Here are 14 point defects in crystals that contain silicon with their outward shift of the neighbours, defect formation energy and maximum shift of a host atom. Every value comes from a PET-OMat-S calculation run in UPET 0.3.1.

| crystal | crystal structure | defect | mean outward shift of neighbours (Å) | defect formation energy (eV) | max. shift of a host atom (Å) |
|---|---|---|---|---|---|
| Si3Sn | P-4m2 | Si vacancy (next to 4 Si), cell of 31 atoms | -0.386 | 2.77 | 0.44 |
| Si6GeC5 | Cm | Ge-on-C antisite (site 2 of 5), cell of 24 atoms | 0.267 | 4.10 | 0.42 |
| Si5PbC6 | P3m1 | Pb-on-Si antisite (site 5 of 5), cell of 36 atoms | 0.282 | 3.94 | 0.37 |
| Ni3PdSi2Ge2 | Pm | Pd vacancy, cell of 31 atoms | -0.089 | 1.87 | 0.29 |
| SiC3 | R3m | C-on-Si antisite, −0.75% biaxial strain in the (0001) plane, cell of 28 atoms | -0.192 | -0.48 | 0.20 |
| MgAg2SiS4 | I-4 | Si-on-S antisite, cell of 32 atoms | 0.069 | 3.42 | 0.19 |
| SiGe5N8 | I-4 | N vacancy (next to 2 Ge and 1 Si), cell of 27 atoms | -0.019 | 2.85 | 0.16 |
| Ti2TaNbSi8 | Cm | Si vacancy (site 4 of 6), cell of 23 atoms | -0.014 | 0.92 | 0.16 |
| HfPdSi | Pnma | Pd-on-Si antisite, cell of 24 atoms | 0.043 | 1.29 | 0.16 |
| ZrTiSi4 | Amm2 | Si vacancy (site 3 of 4), cell of 53 atoms | -0.022 | 1.41 | 0.11 |
| LaIrSi3 | I4mm | Si vacancy (4-fold site), cell of 24 atoms | 0.061 | 2.07 | 0.09 |
| Si5GeN8 | F-43m | N vacancy (next to 4 Si), cell of 27 atoms | 0.031 | 4.12 | 0.08 |
| CoNi3Si8 | Cmmm | Si vacancy (next to 2 Co, 2 Ni and 6 Si), cell of 23 atoms | -0.013 | 1.61 | 0.06 |
| Pt8Si3Ge | C2/m | Si vacancy (site 2 of 2), cell of 23 atoms | -0.026 | 2.52 | 0.04 |

Of all the crystals here, the Si vacancy in Si3Sn has the largest maximum shift of a host atom (0.44 Å) and the Si vacancy in Pt8Si3Ge the smallest (0.04 Å). Whatever the maximum shift of a host atom, the defect formation energy seems to go its own way in this table. Averaged over the 3 crystals that contain carbon, the maximum shift of a host atom is 0.33 Å. Averaged over all the others, it is 0.16 Å.

The defects here are neutral, and their energies refer to atoms exchanged with the pure elements.